The maximum atomic spin moments shown here for 14 crystals that contain nickel were obtained by calculation, with r2SCAN as the method and VASP as the program. The structures used here were not relaxed with the same method. They had been relaxed earlier with PBEsol. The mean atomic mass in the table is taken from the formula rather than from the calculations.

| crystal | mean atomic mass (u) | max. spin moment of an atom (μB) |
|---|---|---|
| FeCoNiPt (Pm) | 92 | 3.054 |
| CoNi2Sn2S2 (C2/m) | 68 | 1.107 |
| Fe3Co2Ni7 (P-4m2) | 58 | 3.042 |
| Fe5Ni3Pt2 (P2/m) | 85 | 2.998 |
| Mn2NiPt (Cmmm) | 91 | 3.882 |
| Fe3CoNi2 (P3m1) | 57 | 2.897 |
| Co3Ni3O8 (R-3m) | 34 | 2.365 |
| Co3Ni (P6_3/mmc) | 59 | 1.849 |
| FeNi6Pt (Fm-3m) | 75 | 3.222 |
| Ni2Pt12Ru (I4/m) | 171 | 1.218 |
| Co2NiPt (Amm2) | 93 | 2.051 |
| NaTlNiF4 (I4mm) | 52 | 1.768 |
| MnFeCoNi9 (Amm2) | 58 | 3.607 |
| Co3Ni3Ru2 (P4mm) | 69 | 1.839 |

The maximum atomic spin moment spans from 1.107 μB for CoNi2Sn2S2 up to 3.882 μB for Mn2NiPt. Knowing the maximum atomic spin moment of a crystal in this table tells us little about its mean atomic mass. If we separate out the 6 crystals that contain iron, their mean maximum atomic spin moment is 3.137 μB, against 2.010 μB for the rest. It should be said that such calculations cannot tell us whether each of these crystals can actually be made. Some are known only on paper.